**The maximum atomic spin moment and maximum gap near the Fermi level of point defects in crystals that contain aluminium**

We calculated the maximum atomic spin moment and maximum gap near the Fermi level of 10 point defects in crystals that contain aluminium using HSE06 as implemented in VASP. The table below collects the values. The calculations started from structures that had already been relaxed with PBE.

```
crystal,crystal structure,defect,max. spin moment of an atom (μB),max. gap near the Fermi level (eV)
Y3Sc2AlN6,P2/m,"Y vacancy (site 1 of 2), cell of 23 atoms",0.365,0.788
ScAl3N4,Cm,"Hf-doped, cell of 32 atoms",0.203,3.558
Al6GaAs7,R3m,"Pb-doped, cell of 42 atoms",0.105,0.833
Ga3AlN4,Pm,12.5% C,0.312,2.416
VAlO4,P6_3mc,"Zn-doped, cell of 36 atoms",0.105,4.353
AlGaO3,C2/m,25% Pb,0.243,1.531
Al2O3,R3m,"Ge-doped, cell of 35 atoms",0.304,3.449
RbKAl2Ge2O8,P3,12.5% H,0.305,2.478
Al3GaO6,R3,"Ge-doped, cell of 40 atoms",0.363,3.725
AlAs,zinc blende,"Cd-doped, cell of 54 atoms",0.072,1.987
```

In this table, the maximum gap near the Fermi level and the maximum atomic spin moment showed no clear relation to each other. The 5 crystals that contain oxygen had a mean maximum gap near the Fermi level of 3.107 eV, the rest one of 1.916 eV. At one end of the range was Zn-doped VAlO4, with a maximum gap near the Fermi level of 4.353 eV. At the other was the Y vacancy in Y3Sc2AlN6, with 0.788 eV.